Computed band gap and mean nearest-neighbour distance for a set of crystals of space group P6_3mc that contain nitrogen

For 21 crystals of space group P6_3mc that contain nitrogen, the band gap and mean nearest-neighbour distance were calculated with PBEsol in VASP 6.6.1. The values are given below. Band gaps from PBEsol are, as a rule, smaller than the measured gaps. Calculations of this kind do not show whether all of these crystals can be made. Some of them exist only on paper.

| crystal | band gap (eV) | mean nearest-neighbour distance (Å) |
|---|---|---|
| In2BN3 | 0.38 | 1.85 |
| Ga3AsN2 | 0.00 | 2.03 |
| Al3InN4 | 2.62 | 1.93 |
| GaInN2 | 0.20 | 1.98 |
| AuCSN | 0.98 | 1.51 |
| TaNbCN | 0.00 | 2.18 |
| GaAl3N4 | 3.49 | 1.90 |
| In5C3N | 0.00 | 2.19 |
| Ga3SbN2 | 0.00 | 2.08 |
| AgSnN | 0.00 | 2.33 |
| WN | 0.00 | 2.16 |
| Al2GaN3 | 3.16 | 1.90 |
| MoN | 0.00 | 2.13 |
| CuCNO | 1.35 | 1.35 |
| Sc5C3N | 0.00 | 2.13 |
| Ga5C3N | 0.32 | 1.97 |
| AgCSN | 2.15 | 1.53 |
| B4P3N | 0.64 | 1.73 |
| AlIn3N4 | 0.57 | 1.99 |
| CuCSN | 1.89 | 1.47 |
| TiRuCN | 0.00 | 2.00 |

A larger mean nearest-neighbour distance tends to go with a smaller band gap, though not in every case. Against the tendency, the band gap of GaAl3N4 is larger than that of CuCNO (3.49 eV against 1.35 eV), although GaAl3N4 has the larger mean nearest-neighbour distance (1.90 Å against 1.35 Å). A further exception is found for Al2GaN3 and AuCSN: Al2GaN3 has the larger mean nearest-neighbour distance (1.90 Å against 1.51 Å), yet its band gap is larger than that of AuCSN (3.16 eV against 0.98 eV). In the series CuCSN 1.89 eV, AgCSN 2.15 eV, AuCSN 0.98 eV, one element is replaced by the next one down its group, but the band gap does not change in one direction throughout.